## Volume per atom and minimum optical phonon frequency in crystals that contain magnesium, computed values

For 11 crystals that contain magnesium, volume per atom and minimum optical phonon frequency were computed using vdW-DF-C09 in SIESTA, and the results are collected below.

```
crystal               volume per atom (Å³)  min. optical phonon at Γ (cm⁻¹)
MgGe2SnO7 (C2)                        12.5                              -60
MgScAg2 (Heusler)                     18.4                               96
Mg3P2 (P-3m1)                         19.7                              171
MgCl2 (Pnnm)                          21.4                               91
Mg3As2 (P-3m1)                        21.4                              112
Mg2Si (antifluorite)                  21.5                              285
LaMgAg2 (Heusler)                     22.7                               75
MgCdS2 (P3m1)                         24.1                               61
Mg2Sn (antifluorite)                  25.8                              193
MgCdSe2 (P3m1)                        27.6                               46
MgPb2TeSe2 (P-3m1)                    27.9                               53
```

The volume per atom and the minimum optical phonon frequency do not follow each other in any clear way here. Phonon table: frequencies listed as negative are imaginary. An imaginary frequency shows that this form of the structure is not stable.